For 8 crystals that contain selenium, the band gaps were calculated with PW91 in VASP 6.6.1, and the results are collected in the following table. All calculations were performed on structures that had been relaxed with PBE beforehand. Unlike the other quantities, the mean atomic mass follows from the formula and is not a calculated result.

| crystal | band gap (eV) | mean atomic mass (u) |
|---|---|---|
| KNbCu2Se4 (Ama2) | 1.44 | 71.87 |
| Ga2Se3 (Cc) | 0.98 | 75.27 |
| Rb3VSe4 (I-42m) | 1.34 | 77.90 |
| Rb3NbSe4 (I-42m) | 2.06 | 83.15 |
| ZnIn2Se4 (I-4) | 0.96 | 87.27 |
| BaV2PbSe6 (P-6m2) | 0.00 | 92.02 |
| BaZrSe3 (P6_3/mmc) | 0.00 | 93.09 |
| Hg2TeSe (R-3m) | 0.00 | 151.94 |

As a rule, though not without exceptions, the crystals with the higher mean atomic masses are those with the smaller band gaps. An exception is provided by Rb3NbSe4 and Ga2Se3. The mean atomic mass is higher for Rb3NbSe4, at 83.15 u compared with 75.27 u, yet the band gap of Rb3NbSe4 is larger, at 2.06 eV compared with 0.98 eV.